Titanium interstitials, calculated density of states near the Fermi level and defect formation energy

The density of states near the Fermi level and defect formation energy below were calculated for 8 titanium interstitials with PBE, using GPAW.

| crystal | crystal structure | defect | DOS within 0.4 eV of the Fermi level (states/eV per atom) | defect formation energy (eV) |
|---|---|---|---|---|
| TiAs | P6_3/mmc | Ti interstitial, cell of 33 atoms | 0.61 | 1.9 |
| Ti5Ge3 | P6_3/mcm | Ti interstitial, cell of 33 atoms | 0.79 | 2.4 |
| Ti5Te4 | I4/m | Ti interstitial, cell of 28 atoms | 0.90 | 2.9 |
| TiSi | Pnma | Ti interstitial, cell of 33 atoms | 0.52 | 5.3 |
| TiCoSi2Ge2 | R3m | Ti interstitial, cell of 25 atoms | 0.48 | 0.4 |
| TiWN | P31m | Ti interstitial, cell of 28 atoms | 0.53 | 6.7 |
| ZrTiH2 | Pmmm | Ti interstitial, cell of 33 atoms | 0.64 | 2.5 |
| Ti2SnC | P6_3/mmc | Ti interstitial, cell of 33 atoms | 0.55 | 5.8 |

Defect formation energy ranges from 0.4 eV for the Ti interstitial in TiCoSi2Ge2 to 6.7 eV for the Ti interstitial in TiWN. Here density of states near the Fermi level says little about defect formation energy.

Defect energies are for neutral defects, with atoms exchanged with the pure elements.